Calculated volume per atom and density for crystals of space group Pm

Here are volume per atom and density for 14 crystals of space group Pm. None of these are measured. They were calculated with r2SCAN in VASP. Note on the mass column: it is taken from the formula, not from the calculations.

\begin{tabular}{lrrr}
\hline
crystal & volume per atom (Å³) & density (g/cm³) & mean atomic mass (u) \\
\hline
Si3Ge2CN8 & 10.30 & 4.07 & 25.3 \\
YSc3Al2N6 & 11.64 & 4.30 & 30.1 \\
ZrSi4Sn3S2O14 & 12.72 & 4.61 & 35.3 \\
Al4SbPN2 & 16.17 & 3.70 & 36.1 \\
Ti4AlSi3 & 15.27 & 4.11 & 37.8 \\
Si3GeSnC3 & 14.02 & 4.61 & 39.0 \\
Sc3B5As8 & 17.72 & 4.62 & 49.3 \\
Zn2SeS & 21.11 & 4.76 & 60.4 \\
Cu5PdSn2 & 14.41 & 9.53 & 82.7 \\
MgHg3O4 & 16.10 & 8.90 & 86.3 \\
Pd2PtIrSi4 & 14.71 & 10.06 & 89.1 \\
Co2Cu3IrWMo & 12.63 & 12.83 & 97.6 \\
In6SbAs5 & 29.60 & 5.54 & 98.8 \\
In3CuAg2Sn2 & 22.26 & 8.03 & 107.6 \\
\hline
\end{tabular}

Mean atomic mass and density tend to go together. Where the mean atomic mass is higher, the density is usually higher too. Compare In6SbAs5 with Cu5PdSn2. In6SbAs5 has the higher mean atomic mass: 98.8 u against 82.7 u. Its density is lower, though: 5.54 g/cm³ against 9.53 g/cm³.

The volume per atom of In6SbAs5 is 29.60 Å³. For Cu5PdSn2 it is 14.41 Å³. This is why In6SbAs5 is the less dense crystal, even with the heavier atoms. Density depends only on mass and volume per atom. The highest density in the table belongs to Co2Cu3IrWMo. The lowest belongs to Al4SbPN2. Consider the 3 crystals that contain copper. On average their density is 10.13 g/cm³. The remaining crystals average 5.39 g/cm³. Co2Cu3IrWMo and In6SbAs5 have nearly the same mean atomic mass: 97.6 u and 98.8 u. Their density differs clearly: 12.83 g/cm³ against 5.54 g/cm³.

A caveat: calculations of this kind cannot tell us if every crystal here can be made. Some are known only on paper.